# Calculated maximum shift of a host atom and defect formation energy of point defects in crystals that contain silicon

For each of 15 point defects in crystals that contain silicon, the file records the maximum shift of a host atom and defect formation energy as calculated with PBE using the unnamed code.

| crystal | crystal structure | defect | max. shift of a host atom (Å) | defect formation energy (eV) |
|---|---|---|---|---|
| ZnSiO3 | C2/m | Zn-on-Si antisite, cell of 30 atoms | 0.35 | 7.379 |
| Zn4SiGeO8 | I-4 | O vacancy (next to 1 Si), cell of 41 atoms | 0.33 | 4.878 |
| HfPdSi | Pnma | Si interstitial, cell of 25 atoms | 0.43 | 4.231 |
| ZrCo2Si2 | Fmmm | Zr vacancy, −1% biaxial strain in the (110) plane, cell of 24 atoms | 0.06 | 4.174 |
| MoSiGe | Pmn2_1 | Ge vacancy (10-fold site), cell of 23 atoms | 0.08 | 3.245 |
| HfTiSi2 | P2_1/m | Ti vacancy, cell of 31 atoms | 0.11 | 3.224 |
| Co2Ni2Si7Ge | Fmm2 | B interstitial, cell of 25 atoms | 0.49 | 3.167 |
| Si3GeO8 | P2/m | Ge-on-Si antisite (site 2 of 2), cell of 72 atoms | 0.09 | 3.131 |
| V3Co2NiSi3 | P3m1 | Si vacancy (next to 4 Co), cell of 35 atoms | 0.67 | 3.074 |
| Ti4NiPt3Si8 | Pm | Ti vacancy (next to 2 Pt and 6 Si), cell of 31 atoms | 0.62 | 1.917 |
| TaSiC2 | P6_3mc | Si-on-C antisite (3-fold site), cell of 32 atoms | 0.80 | 1.711 |
| Ni2Si | antifluorite | Si vacancy, cell of 23 atoms | 0.06 | 1.427 |
| TiSi | Pnma | H interstitial, cell of 33 atoms | 0.07 | 0.219 |
| Si5Ge4Sn | Imm2 | Si-on-Sn antisite, cell of 50 atoms | 0.19 | -0.369 |
| Si2GeC | Pmn2_1 | Si vacancy (4-fold site), cell of 31 atoms | 0.73 | -0.874 |

The maximum shift of a host atom of a crystal here gives little indication of its defect formation energy. Defect energies are given for neutral defects, with atoms exchanged with the pure elements.